I computed the gap between filled and empty levels and maximum atomic spin moment of 7 point defects in crystals that contain sulfur at the r2SCAN+D4 level with the unnamed plane-wave code, and the table below summarizes the values. All calculations used structures that had previously been relaxed with r2SCAN.

| crystal | crystal structure | defect | gap between filled and empty levels (eV) | max. spin moment of an atom (μB) |
|---|---|---|---|---|
| Li3PS4 | I-42m | Li vacancy (site 2 of 2), cell of 31 atoms | 0.000 | 0.062 |
| CuBS2 | I-42d | Br-doped, cell of 32 atoms | 0.030 | 0.194 |
| GaInS2 | – | In vacancy, sheet, cell of 35 atoms | 0.139 | 0.225 |
| AgGaS2 | I-42d | As-doped, cell of 32 atoms | 0.460 | 0.228 |
| Ga2Ag2Te3S | C2 | As-doped, cell of 32 atoms | 0.112 | 0.271 |
| Mg2InAgS4 | I-42m | 12.5% Bi | 0.210 | 0.311 |
| Li2In2SeS3 | C2 | 8.33% P | 0.728 | 0.444 |

Looking at the maximum atomic spin moments and gaps between filled and empty levels together, a larger maximum atomic spin moment is mostly accompanied by a larger gap between filled and empty levels. The tendency does not hold for As-doped Ga2Ag2Te3S and the In vacancy in GaInS2. The maximum atomic spin moment of As-doped Ga2Ag2Te3S is larger (0.271 μB, against 0.225 μB for the In vacancy in GaInS2). Its gap between filled and empty levels is smaller (0.112 eV, against 0.139 eV). The mean maximum atomic spin moment is 0.327 μB among the 3 crystals that contain indium and 0.189 μB among the others. The maximum atomic spin moment of the In vacancy in GaInS2 (0.225 μB) is close to that of As-doped AgGaS2 (0.228 μB), whereas the gap between filled and empty levels is 0.139 eV for the In vacancy in GaInS2 and 0.460 eV for As-doped AgGaS2.